## Table of shear modulus, minimum direct gap and formation energy for crystals of two elements

The table below gives the shear modulus, minimum direct gap and formation energy of 7 crystals of two elements, calculated with MS2 in GPAW 26.7.0. Do not confuse the mean atomic mass with the calculated values. It is taken from the formula.

\begin{tabular}{lrrrrr}
\hline
crystal & structure & mean atomic mass (u) & shear modulus (GPa) & minimum direct gap (eV) & formation energy (eV/atom) \\
\hline
BP & wurtzite & 21 & 176 & 3.47 & -0.52 \\
SiGe & wurtzite & 50 & 63 & 1.00 & 0.06 \\
SiGe & Pmma & 50 & 62 & 0.95 & 0.03 \\
GaAs & zinc blende & 72 & 45 & 0.85 & -0.34 \\
InP & zinc blende & 73 & 33 & 1.03 & -0.25 \\
AlSb & zinc blende & 74 & 33 & 2.29 & -0.24 \\
PbSe & rock salt & 143 & 30 & 0.31 & -0.51 \\
\hline
\end{tabular}

In most cases, going to a crystal with a higher shear modulus brings a lower mean atomic mass. The shear modulus runs from 30 GPa for PbSe up to 176 GPa for BP.